Computed mean nearest-neighbour distance and surface energy for a set of films that contain scandium

I calculated the mean nearest-neighbour distance and surface energy of 7 films that contain scandium with PET-OMAD-S, using UPET, and the values are collected below.

\begin{tabular}{lrrrr}
\hline
crystal & crystal structure & film & mean nearest-neighbour distance (Å) & surface energy (J/m²) \\
\hline
Sc2GaN3(10-10) & P-3m1 & 8.2 Å & 2.02 & 2.803 \\
Sc2Al2InN5(110) & C2/m & 5.9 Å & 1.93 & 2.132 \\
ScAlN2(11-20) & P3m1 & 6.7 Å & 1.89 & 1.543 \\
MgSc2N(10-10) & P6\_3/mmc & 5.5 Å & 2.35 & 1.303 \\
Sc3InN4(110) & P4/mmm & 11.4 Å & 2.20 & 1.165 \\
ScTlS2(11-20) & P6\_3/mmc & 7.6 Å & 2.59 & 0.586 \\
ScAgS2(11-20) & R3m & 3.7 Å & 2.42 & 0.447 \\
\hline
\end{tabular}

Most crystals with a higher surface energy have a smaller mean nearest-neighbour distance. Sc2GaN3(10-10) and ScAlN2(11-20) go against this. Sc2GaN3(10-10) has the higher surface energy of the two (2.803 J/m² against 1.543 J/m²), but its mean nearest-neighbour distance of 2.02 Å is larger than the 1.89 Å of ScAlN2(11-20). At the top of the range in surface energy is Sc2GaN3(10-10) with 2.803 J/m², at the bottom ScAgS2(11-20) with 0.447 J/m².